# Point defects in crystals that contain sulfur: distance to the site's neighbours and change in volume per atom

This section collects distance to the site's neighbours and change in volume per atom for 10 point defects in crystals that contain sulfur. All values are my own PBE results from GPAW.

| crystal | crystal structure | defect | mean distance to neighbours (Å) | change in volume (%) |
|---|---|---|---|---|
| ZnCuS2 | P3m1 | 25% P, +2% biaxial strain in the (0001) plane | 2.363 | 0.8 |
| CuS2 | Pa-3 | 12.5% Te | 2.399 | 6.7 |
| Zn4SeS3 | P3m1 | 25% As | 2.497 | -0.1 |
| ZnS | P6_3mc | 25% Ga | 2.497 | 6.1 |
| ZnCd2SeS2 | P3m1 | 12.5% As | 2.560 | 1.1 |
| Al2CS | R3m | Br-doped, cell of 28 atoms | 2.623 | 1.5 |
| ScTlS2 | P6_3/mmc | 12.5% Sn | 2.681 | 1.4 |
| Zn3Cd2S5 | R3m | Tl-doped, cell of 30 atoms | 2.691 | 1.7 |
| SrS | rock salt | Sc-doped, cell of 32 atoms | 2.783 | -2.8 |
| Lu4P2S3 | P-6m2 | Si-doped, cell of 27 atoms | 3.099 | 1.0 |

There is no evident tendency linking change in volume per atom and distance to the site's neighbours among these entries.